Crystals that contain indium: density, mean nearest-neighbour distance and maximum zone-centre phonon frequency without LO shift

This table lists the density, mean nearest-neighbour distance and maximum zone-centre phonon frequency without LO shift of 10 crystals that contain indium, which I calculated with GFN1-xTB in tblite. Unlike the other columns, the mean atomic mass needs no calculation beyond the formula.

| crystal | structure | density (g/cm³) | mean nearest-neighbour distance (Å) | mean atomic mass (u) | max. phonon at Γ, no LO shift (cm⁻¹) |
|---|---|---|---|---|---|
| Al2InBAs4 | R3m | 4.83 | 2.294 | 59.91 | 598.5 |
| Al5InAs3P3 | Cm | 3.54 | 2.396 | 47.28 | 416.4 |
| GaIn3As3N | Pmm2 | 5.87 | 2.423 | 81.62 | 386.4 |
| Al2GaInP4 | P3m1 | 3.29 | 2.431 | 45.30 | 392.9 |
| Ga3InSbP3 | Pmm2 | 4.60 | 2.467 | 67.33 | 344.3 |
| In7AsP6 | Imm2 | 4.71 | 2.586 | 76.04 | 349.9 |
| In5As3P2 | Imm2 | 5.22 | 2.595 | 86.08 | 341.1 |
| In6SbP5 | P3m1 | 4.83 | 2.598 | 80.46 | 352.1 |
| In4As3P | Pc | 5.37 | 2.604 | 89.38 | 329.3 |
| In5SbAs2P2 | R3m | 5.28 | 2.616 | 90.77 | 335.7 |

The maximum zone-centre phonon frequency without LO shift is highest for Al2InBAs4, at 598.5 cm⁻¹, and lowest for In4As3P, at 329.3 cm⁻¹. The mean nearest-neighbour distance and the maximum zone-centre phonon frequency without LO shift tend to run against each other: where the mean nearest-neighbour distance is larger, the maximum zone-centre phonon frequency without LO shift is mostly lower. Compare In6SbP5 with Ga3InSbP3. With 2.598 Å against 2.467 Å, In6SbP5 has a larger mean nearest-neighbour distance, yet its maximum zone-centre phonon frequency without LO shift of 352.1 cm⁻¹ is higher than the 344.3 cm⁻¹ of Ga3InSbP3. For the 3 crystals that contain aluminium, the maximum zone-centre phonon frequency without LO shift averages 469.3 cm⁻¹, against 348.4 cm⁻¹ for the remaining ones.